# Results for films that contain scandium: surface energy, band gap and ionisation energy

The following table holds the surface energy, band gap and ionisation energy of 12 films that contain scandium. All values come from calculations with PBEsol in the unnamed code.

| crystal | crystal structure | film | surface energy (J/m²) | band gap (eV) | ionisation energy (eV) |
|---|---|---|---|---|---|
| Sc2InN3(10-10) | P-3m1 | 11.2 Å | 2.92 | 0.3 | 3.7 |
| ScZn2Te3H(11-20) | P-6m2 | 5.8 Å | 0.37 | 0.6 | 5.2 |
| Sc2GaInN4(010) | P2_1/m | 7.9 Å | 2.22 | 0.7 | 4.1 |
| ScInSe2(11-20) | R3m | 5.7 Å | 0.60 | 0.8 | 4.8 |
| Sc2AlInN4(010) | Cm | 4.7 Å | 2.36 | 0.9 | 4.2 |
| Y2ScGaN4(010) | Cm | 6.5 Å | 1.57 | 1.2 | 3.2 |
| ScInN2(010) | Cm | 3.5 Å | 1.35 | 1.4 | 4.4 |
| La2ScInO6(010) | P2_1/c | 11.7 Å | 1.10 | 2.9 | 5.7 |
| GdScO3(001) | Pnma | 8.2 Å | 1.40 | 2.9 | 5.8 |
| Sc6TeO12(11-20) | R-3 | 9.2 Å | 1.33 | 3.2 | 5.3 |
| LaScO3(001) | Pnma | 5.6 Å | 1.21 | 3.5 | 5.6 |
| Sc2O3(0001) | P-3m1 | 16.6 Å | 0.61 | 3.7 | 6.9 |

Crystals with a higher ionisation energy mostly have a larger band gap as well. A comparison of ScZn2Te3H(11-20) and Y2ScGaN4(010) runs against this tendency. ScZn2Te3H(11-20) has the higher ionisation energy of the two (5.2 eV against 3.2 eV), while its band gap (0.6 eV) is smaller than that of Y2ScGaN4(010) (1.2 eV).